Calculated gap between filled and empty levels and maximum shift of a host atom of point defects in crystals that contain selenium

Calculated values of the gap between filled and empty levels and maximum shift of a host atom are given below for 11 point defects in crystals that contain selenium. They were obtained with PBEsol, using the unnamed plane-wave code.

\begin{tabular}{lrrrr}
\hline
crystal & crystal structure & defect & gap between filled and empty levels (eV) & max. shift of a host atom (Å) \\
\hline
BeCd3Se2S2 & Cmm2 & Cd-on-Be antisite, cell of 32 atoms & 1.2 & 0.369 \\
ZnCdSeS & Pmm2 & Se-on-S antisite, +0.75\% biaxial strain in the (100) plane, cell of 32 atoms & 0.8 & 0.096 \\
ZnCd6Se3S4 & R3m & Se vacancy (site 3 of 3), cell of 41 atoms & 0.8 & 0.538 \\
In2CuAgTe2Se2 & C2 & Se interstitial, cell of 33 atoms & 0.1 & 1.351 \\
ZnH4SeN2 & P2\_1 & Zn-on-Se antisite, cell of 32 atoms & 0.0 & 0.224 \\
Zn5Te2Se2S & R3m & Zn vacancy (next to 4 Te), cell of 29 atoms & 0.0 & 0.285 \\
Pb7TeSe5S & R3m & Pb vacancy (site 5 of 7), cell of 41 atoms & 0.0 & 0.125 \\
Cd5HgSe5S & R3 & Se vacancy (site 3 of 3), cell of 23 atoms & 0.6 & 1.239 \\
Al4CdP4Se & R3m & Al interstitial, cell of 41 atoms & 0.0 & 0.266 \\
ThSeO & P4/nmm & O vacancy, cell of 23 atoms & 0.4 & 0.055 \\
Cd4HgTe4Se & Imm2 & Hg-on-Cd antisite (next to 4 Te), cell of 30 atoms & 0.1 & 0.018 \\
\hline
\end{tabular}

When the entries are compared, no systematic connection is found between the gap between filled and empty levels and the maximum shift of a host atom. The values of the maximum shift of a host atom extend from 0.018 Å, obtained for the Hg-on-Cd antisite in Cd4HgTe4Se, up to 1.351 Å, obtained for the Se interstitial in In2CuAgTe2Se2.